We ran PET-OMAD-S calculations in UPET on 10 crystals that contain chlorine, and what you see in the table are the resulting elastic constant C33 and maximum zone-centre phonon frequency without LO shift.

```
crystal,structure,C33 (GPa),"max. phonon at Γ, no LO shift (cm⁻¹)"
Li4BN2Cl,P4/mmm,0,1656
LaTlAsCl,R3m,26,172
Cs2ScTlCl6,P4/mmm,33,371
Ca5Br8Cl2,P4/n,49,224
Cs2SrSnCl6,P4/mmm,54,255
Cs2GeSnCl6,P4/mmm,60,234
LiAgCl2,P4/mmm,70,209
Mg2CdSbCl3,P4/mmm,108,293
Cu4BN2Cl,P4/mmm,170,1410
Hf2Si2PCl,P4mm,214,362
```

If you try to match maximum zone-centre phonon frequency without LO shift against elastic constant C33, nothing systematic comes out here. Among these crystals, Li4BN2Cl has the highest maximum zone-centre phonon frequency without LO shift, 1656 cm⁻¹, while LaTlAsCl has the lowest, 172 cm⁻¹.